Crystals that contain tantalum and their calculated formation energies

This brief covers 9 crystals that contain tantalum. Their formation energies, as listed in the table, were calculated with PBE in SIESTA. Unlike the other columns, the mean atomic mass is determined by the formula alone.

```
crystal              formation energy (eV/atom)  mean atomic mass (u)
TaSbO5 (Pmmm)                           -1.8173                  54.7
Ba3Zr2TaO9 (P4/mmm)                     -3.3447                  61.3
TaVN2 (P-6)                             -1.2485                  65.0
Zr2TiTaSi4 (Pmm2)                       -0.4699                  65.5
Ta2NbN3 (P-3m1)                         -1.1669                  82.8
Ta2WCN2 (Amm2)                          -0.8763                  97.6
ZrTaGe2 (Immm)                          -0.3170                 104.4
TaCu (P4/nmm)                            0.1540                 122.2
Ta2N (P-31m)                            -1.0556                 125.3
```

Among the crystals listed, TaCu has the highest formation energy (0.1540 eV/atom) and Ba3Zr2TaO9 the lowest (-3.3447 eV/atom). As a rule, though not without exception, the crystals with a higher formation energy also show a higher mean atomic mass. Zr2TiTaSi4 and Ta2N run against this tendency. The formation energy of Zr2TiTaSi4 is higher (-0.4699 eV/atom against -1.0556 eV/atom), yet its mean atomic mass is lower (65.5 u against 125.3 u).